Calculations with r2SCAN in VASP give the surface energy and band gap listed below for 11 films with (11-20) faces that contain nitrogen.

```
crystal         crystal structure   film  surface energy (J/m²)  band gap (eV)
Al3AsPN(11-20)               P3m1  3.7 Å                   0.34           2.08
In3P2N(11-20)                P3m1  5.9 Å                   0.68           0.76
Ga2PN(11-20)                 P3m1  7.0 Å                   0.43           1.39
TiAlN2(11-20)                R-3m  7.2 Å                   3.06           0.00
ZrTiN2(11-20)               P-6m2  9.1 Å                   2.55           0.00
AlBN2(11-20)                 P3m1  4.3 Å                   1.62           2.43
TiTaCN(11-20)                 R3m  9.2 Å                   3.07           0.00
TaNbN2(11-20)               P-6m2  8.8 Å                   3.32           0.00
In5P3N2(11-20)                R3m  7.8 Å                   0.55           0.89
WN2(11-20)                  P-6m2  4.3 Å                   3.71           0.00
Zr2CN(11-20)                 R-3m  8.2 Å                   3.13           0.00
```

The surface energy ranges from 0.34 J/m² for Al3AsPN(11-20) to 3.71 J/m² for WN2(11-20). The table shows a tendency for the band gap to be smaller in crystals whose surface energy is higher. The tendency does not hold for every pair. For AlBN2(11-20), the surface energy is higher than for Ga2PN(11-20) (1.62 J/m² and 0.43 J/m²), but the band gap is larger (2.43 eV and 1.39 eV). For the 4 crystals that contain phosphorus, the surface energy averages 0.50 J/m². The other crystals average 2.92 J/m².